# Crystals that contain ruthenium and their formation energy and density of states near the Fermi level

Below you will find 12 crystals that contain ruthenium. Their formation energy and density of states near the Fermi level were computed with r2SCAN in VASP 6.6.1.

| crystal | formation energy (eV/atom) | DOS within 0.2 eV of the Fermi level (states/eV per atom) |
|---|---|---|
| RuWO5 (Amm2) | -1.71 | 0.236 |
| ThRu3Si2 (P6/mmm) | -0.78 | 0.544 |
| HfNiRuSi2 (Cccm) | -0.76 | 0.393 |
| Pd2Pt3RuSi3 (Amm2) | -0.64 | 0.421 |
| Al5Ni3CuRu (P4mm) | -0.63 | 0.305 |
| Nb3RuCN2 (I4mm) | -0.58 | 0.535 |
| TiTaNbRu3 (Amm2) | -0.48 | 0.717 |
| Al4NiRu (R-3m) | -0.40 | 0.528 |
| TiPtRuW (P4mm) | -0.33 | 0.731 |
| TaNbRu6 (P4/mmm) | -0.18 | 1.099 |
| IrRu (R-3m) | -0.01 | 0.880 |
| FeRu7 (Fm-3m) | 0.15 | 0.928 |

The density of states near the Fermi level ranges from 0.236 states/eV per atom for RuWO5 up to 1.099 states/eV per atom for TaNbRu6. On the whole, a higher formation energy goes with a higher density of states near the Fermi level in this table. Expect some exceptions. An example that breaks the pattern: Al5Ni3CuRu (formation energy -0.63 eV/atom, density of states near the Fermi level 0.305 states/eV per atom) and ThRu3Si2 (formation energy -0.78 eV/atom, density of states near the Fermi level 0.544 states/eV per atom). Although the formation energy of Al5Ni3CuRu is higher, its density of states near the Fermi level is lower. Taking only the 3 crystals that contain nickel, the mean density of states near the Fermi level comes to 0.409 states/eV per atom. The rest of the table gives 0.677 states/eV per atom.